Crystals of two elements: density, minimum optical phonon frequency and volume per atom

Calculated values of the density, minimum optical phonon frequency and volume per atom for 10 crystals of two elements are collected in the table. The calculations used PBEsol in SIESTA 5.4.2.

| crystal | density (g/cm³) | min. optical phonon at Γ (cm⁻¹) | volume per atom (Å³) |
|---|---|---|---|
| LiPb (WC type) | 7.6 | 179 | 23.329 |
| SiGe (P-3m1) | 3.9 | 44 | 21.695 |
| TaNb (P4/mmm) | 12.6 | 118 | 17.987 |
| Au3Hg2 (C2/m) | 18.5 | 68 | 17.784 |
| NiSn (NiAs type) | 8.7 | 144 | 16.961 |
| Ge4C (I-4m2) | 5.5 | 51 | 18.351 |
| TaCu2 (P6/mmm) | 12.9 | 91 | 13.199 |
| Ga2Au (antifluorite) | 9.7 | 146 | 19.190 |
| TiH2 (fluorite) | 3.9 | 1170 | 7.012 |
| TaNb (Cmmm) | 12.9 | 120 | 17.607 |

In this table, no clear link between the minimum optical phonon frequency and the volume per atom can be seen. For the minimum optical phonon frequency, the extremes are TiH2 at 1170 cm⁻¹ and SiGe at 44 cm⁻¹.